**Band gaps of crystals that contain nitrogen**

This table gives band gaps for 14 crystals that contain nitrogen. The values are not measured. They were calculated with G0W0@PBE, using VASP 6.6.1. All structures had first been relaxed with PBE. The properties were then calculated with another method. The column with the mean atomic mass was not calculated. It is obtained from the formula of each crystal.

| crystal | structure | mean atomic mass (u) | band gap (eV) |
|---|---|---|---|
| AlN | WC type | 20.49 | 1.1 |
| B2PN | R3m | 16.65 | 1.2 |
| B4P3N | P-43m | 18.77 | 1.4 |
| Sc3InN4 | Cmmm | 38.21 | 1.7 |
| Sc2InN3 | P-3m1 | 41.13 | 2.0 |
| Sc3GaIn2N6 | R3 | 43.19 | 2.2 |
| InAlN2 | R-3m | 42.45 | 2.6 |
| ScAlGaN3 | Imm2 | 30.61 | 2.9 |
| YAl3N4 | Pm | 28.23 | 3.4 |
| ScBN2 | R3m | 20.95 | 3.6 |
| TaNbAl2N4O2 | P1 | 41.58 | 4.5 |
| Al3GaB2N6 | P3m1 | 21.36 | 4.9 |
| AlB3N4 | P-43m | 14.43 | 5.1 |
| Si2N2O | Cmc2_1 | 20.04 | 7.0 |

In this table, the band gap and the mean atomic mass show no clear relation. Si2N2O has the largest band gap, 7.0 eV. AlN has the smallest, 1.1 eV.